## Mean nearest-neighbour distance and surface energy of films with (010) faces

PET-OMAD-S calculations with UPET were performed for 12 films with (010) faces, and the resulting mean nearest-neighbour distance and surface energy are given in the table.

```
crystal,crystal structure,film,mean nearest-neighbour distance (Å),surface energy (J/m²)
WP2(010),Cmc2_1,5.6 Å,2.2900,1.4
ZnCd2Te3(010),Imm2,6.7 Å,2.6819,0.3
W2MoSi5Ge(010),Cm,4.6 Å,2.5218,2.1
HfTiSi2(010),Pmn2_1,13.3 Å,2.5000,2.6
Pd5PtGe3(010),Amm2,17.3 Å,2.4895,1.5
AlIn5As6(010),Cm,12.7 Å,2.5624,0.5
GaIn2Sb3(010),Imm2,20.3 Å,2.7118,0.4
NbTe2(010),C2/m,3.6 Å,2.6656,0.6
Si5SnC2(010),Cm,3.6 Å,1.9446,1.0
V2C(010),Pbcn,5.7 Å,1.9457,3.5
HfNi(010),Cmcm,19.4 Å,2.5968,1.6
Pb2SeS(010),C2/m,10.5 Å,2.8737,0.5
```

In most cases, the surface energy is lower where the mean nearest-neighbour distance is larger. An exception is provided by W2MoSi5Ge(010) and Si5SnC2(010): W2MoSi5Ge(010) has the larger mean nearest-neighbour distance (2.5218 Å against 1.9446 Å), yet its surface energy is higher (2.1 J/m² against 1.0 J/m²). Among the crystals listed, Pb2SeS(010) exhibits the largest mean nearest-neighbour distance, at 2.8737 Å, while Si5SnC2(010) exhibits the smallest, at 1.9446 Å.